# Results for crystals of space group Pa-3: lattice parameter a and longitudinal speed of sound

For 12 crystals of space group Pa-3, the lattice parameter a and longitudinal speed of sound were calculated with SIESTA at the LDA level. The results are given in the table.

```
crystal	a (Å)	longitudinal speed of sound (km/s)
PtTe2	6.60	3.8
ZrTe2	7.03	3.9
PdTe2	6.58	4.1
HfSe2	6.47	4.3
TiSe2	6.23	5.1
HfS2	6.17	5.1
WS2	5.81	5.5
RuSe2	5.94	6.0
TiS2	5.89	6.8
RuS2	5.57	7.8
RuO2	4.79	8.4
GeO2	4.70	8.5
```

The extremes of the longitudinal speed of sound are given by GeO2 with 8.5 km/s at the upper end and by PtTe2 with 3.8 km/s at the lower end. Crystals with a higher longitudinal speed of sound tend to have a smaller lattice parameter a. A departure from this tendency is seen for ZrTe2 and PtTe2. Although the longitudinal speed of sound of ZrTe2 (3.9 km/s) is higher than that of PtTe2 (3.8 km/s), its lattice parameter a is larger, at 7.03 Å against 6.60 Å. Along the series RuO2 8.4 km/s, RuS2 7.8 km/s, RuSe2 6.0 km/s, obtained by replacing one element with its heavier group homologues, a steady fall in the longitudinal speed of sound is observed.